## Antimony-doped crystals and their calculated distance to the site's neighbours and change in volume per atom

We consider 17 antimony-doped crystals. Their distance to the site's neighbours and change in volume per atom were calculated at the PBEsol level with the unnamed code and are listed in the table.

```
crystal      crystal structure                      defect  mean distance to neighbours (Å)  change in volume (%)
Ge2SnN4                 P2_1/m  Sb-doped, cell of 42 atoms                             2.02                 1.997
Al4CdP4Se                  R3m  Sb-doped, cell of 40 atoms                             2.68                 0.826
SiGeSn2O8                 Cmm2  Sb-doped, cell of 48 atoms                             2.04                 1.000
ZnS                     P6_3mc  Sb-doped, cell of 36 atoms                             2.74                 2.931
SiGe                      R-3m  Sb-doped, cell of 28 atoms                             2.60                 1.464
CdHgTeS                    R3m  Sb-doped, cell of 28 atoms                             2.72                −0.371
Si3Ge11                     Cm  Sb-doped, cell of 28 atoms                             2.64                 2.835
Zn5Cd2Se2S5                R3m  Sb-doped, cell of 42 atoms                             2.65                 1.593
Si3Ge5Sn2                 Imm2  Sb-doped, cell of 30 atoms                             2.66                 2.988
MgHg3Te4                 I-42m  Sb-doped, cell of 32 atoms                             2.74                −0.395
MgSnO2                  P2_1/m  Sb-doped, cell of 32 atoms                             2.10                −1.744
Si                        Cmcm  Sb-doped, cell of 36 atoms                             2.57                 1.356
Hf3N4                    I-43d  Sb-doped, cell of 28 atoms                             2.37                 1.716
NaTi2BiO6                   R3  Sb-doped, cell of 40 atoms                             2.02                 1.878
PdS                     P4_2/m  Sb-doped, cell of 32 atoms                             2.55                 2.151
ZrO2                    P2_1/c  Sb-doped, cell of 48 atoms                             2.20                 0.639
PdSe                    P4_2/m  Sb-doped, cell of 32 atoms                             2.71                 1.961
```

The values of the change in volume per atom span a range between Sb-doped MgSnO2, at −1.744 %, and Sb-doped Si3Ge5Sn2, at 2.988 %. The data give no clear sign that the distance to the site's neighbours depends on the change in volume per atom.